Here, 8 crystals that contain indium are listed with their elastic constant C33, minimum optical phonon frequency and mean nearest-neighbour distance. Each value was computed with PET-OMat-S in UPET.

```
crystal	structure	C33 (GPa)	min. optical phonon at Γ (cm⁻¹)	mean nearest-neighbour distance (Å)
InAgAu2Sb	P3m1	76.82	51.96	2.84
InCu2Sn	P-6m2	121.11	104.70	2.62
Ga3In3Sb2As4	P3m1	94.36	26.23	2.62
InCoCu2	P4mm	142.35	121.36	2.56
In2CuSn	P4/mmm	66.16	-31.37	2.98
CaIn2Si2	P4mm	68.09	76.11	2.81
InAg2BiSb2	R3m	51.09	21.57	2.97
In3CoCu	P3m1	176.84	93.37	2.65
```

Most crystals with a higher elastic constant C33 also show a higher minimum optical phonon frequency. This does not have to hold for every pair. Comparing Ga3In3Sb2As4 and CaIn2Si2 shows an exception. The elastic constant C33 is higher for Ga3In3Sb2As4 (94.36 GPa) than for CaIn2Si2 (68.09 GPa). The minimum optical phonon frequency, however, is lower for Ga3In3Sb2As4 (26.23 cm⁻¹) than for CaIn2Si2 (76.11 cm⁻¹). Of the crystals in the table, 4 contain copper. Their mean elastic constant C33 is 126.61 GPa. The mean elastic constant C33 of all others is 72.59 GPa. The table spans values of the elastic constant C33 from 51.09 GPa to 176.84 GPa. The top value is found for In3CoCu. The bottom value is found for InAg2BiSb2.

In the table, a negative frequency stands for an imaginary frequency. An imaginary frequency means that the structure is not stable in this form.